# Maximum shift of a host atom, outward shift of the neighbours and defect formation energy for a set of aluminium vacancies

The table below lists the calculated maximum shift of a host atom, outward shift of the neighbours and defect formation energy of 9 aluminium vacancies, obtained with PET-OMat-S in UPET.

```
crystal  crystal structure                                                                             defect  max. shift of a host atom (Å)  mean outward shift of neighbours (Å)  defect formation energy (eV)
Al7Ga                 Cmmm                              Al vacancy (next to 11 Al and 1 Ga), cell of 31 atoms                           0.10                                -0.041                           0.5
Al2GaN3             P6_3mc                                         Al vacancy (site 2 of 2), cell of 47 atoms                           0.23                                 0.222                           8.7
Al5Mo                 R-3c                              Al vacancy (next to 10 Al and 2 Mo), cell of 35 atoms                           0.22                                -0.056                           0.9
Al4Cd                 R-3m                               Al vacancy (next to 9 Al and 3 Cd), cell of 34 atoms                           0.37                                -0.082                           0.5
CaAl2          cubic Laves                                                       Al vacancy, cell of 23 atoms                           0.07                                 0.052                           0.7
Al7Cu                 C2/m                                         Al vacancy (site 4 of 4), cell of 23 atoms                           0.26                                -0.037                           0.6
TiAl4Mo               Amm2  Al vacancy (site 2 of 4), −1% biaxial strain in the (010) plane, cell of 35 atoms                           0.14                                -0.046                           1.3
Al3Cu2               P-3m1                                         Al vacancy (6-fold site), cell of 44 atoms                           0.09                                -0.092                           0.4
AlN               wurtzite             Al vacancy, −1.5% biaxial strain in the (0001) plane, cell of 35 atoms                           0.18                                 0.153                           6.6
```

If the rows are compared pairwise, the one with the higher defect formation energy usually also has the larger outward shift of the neighbours. Against the tendency, the Al vacancy in Al5Mo combines a higher defect formation energy than the Al vacancy in Al7Ga (0.9 eV against 0.5 eV) with an outward shift of the neighbours that is smaller (-0.056 Å against -0.041 Å). Another exception appears with the Al vacancy in TiAl4Mo and the Al vacancy in CaAl2: the Al vacancy in TiAl4Mo has the higher defect formation energy (1.3 eV against 0.7 eV), yet its outward shift of the neighbours is smaller than that of the Al vacancy in CaAl2 (-0.046 Å against 0.052 Å). Of all entries, the Al vacancy in Al2GaN3 shows the largest outward shift of the neighbours (0.222 Å), while the Al vacancy in Al3Cu2 shows the smallest (-0.092 Å). All defects here are neutral. Their energies refer to atoms exchanged with the pure elements.